This table lists 14 crystals of three elements with their degree of spin polarisation near the Fermi level and net spin moment per atom. All values were calculated with LDA in GPAW 26.7.0. Before these calculations, the crystal structures had been relaxed with PBE.

| crystal | degree of spin polarisation (%) | net moment per atom (μB) |
|---|---|---|
| FeCoB2 (Amm2) | 32 | 0.18 |
| Al2Cu3Ru3 (R-3m) | 16 | 0.19 |
| SrRuO3 (cubic perovskite) | 12 | 0.23 |
| NiCuRh (I4mm) | 17 | 0.24 |
| CaCo2As2 (I4/mmm) | 13 | 0.25 |
| VNiSi (half-Heusler) | 76 | 0.29 |
| NbCrC2 (R-3m) | 35 | 0.32 |
| AlCo2Ir (P4/mmm) | 11 | 0.53 |
| Mn3GaN (Pm-3m) | 26 | 0.57 |
| Co2CuRu (P-6m2) | 21 | 0.59 |
| Co3Rh2Ru (P3m1) | 8 | 0.80 |
| Li2FeTe2 (P-4m2) | 98 | 0.80 |
| MnCuTe2 (P-3m1) | 16 | 0.99 |
| Mn2FeSn (Heusler) | 6 | 1.96 |

Between degree of spin polarisation near the Fermi level and net spin moment per atom there is no evident trend across the listed crystals. The highest degree of spin polarisation near the Fermi level in the table belongs to Li2FeTe2, at 98 %, and the lowest to Mn2FeSn, at 6 %.